## Crystals that contain oxygen: formation energies

I ran RPA@r2SCAN calculations in VASP on 15 crystals that contain oxygen, and the table below collects their formation energies. All calculations start from structures relaxed with HSE06. Mean atomic masses come from the chemical formulas and are not part of the computed results.

```
crystal,structure,mean atomic mass (u),formation energy (eV/atom)
YBiO3,P3m1,69,-2.529
SiPbO3,cubic perovskite,57,-2.021
GaBiTeO6,P312,56,-1.524
CaTaNO2,P4mm,53,-2.501
GaAgO2,P6_3/mmc,52,-1.436
SrO,zinc blende,52,-2.797
SrO,rock salt,52,-3.034
Sr2TiPtO6,I4/m,51,-2.542
GeSnO3,cubic perovskite,48,-1.106
CdSiO3,R-3,38,-2.252
SrTiO3,I4/mcm,37,-3.403
SnSiO4,I-4,35,-2.247
MgVSbO6,Cm,33,-2.129
SiGeO4,I-4,27,-2.416
NaLi3C2O6,P-3m1,14,-1.842
```

For formation energy, the range runs from -3.403 eV/atom for SrTiO3 up to -1.106 eV/atom for GeSnO3. There is no evident trend connecting the formation energy with the mean atomic mass in these data. For the 4 entries that contain strontium, the mean formation energy comes to -2.944 eV/atom. For the others it is -2.000 eV/atom.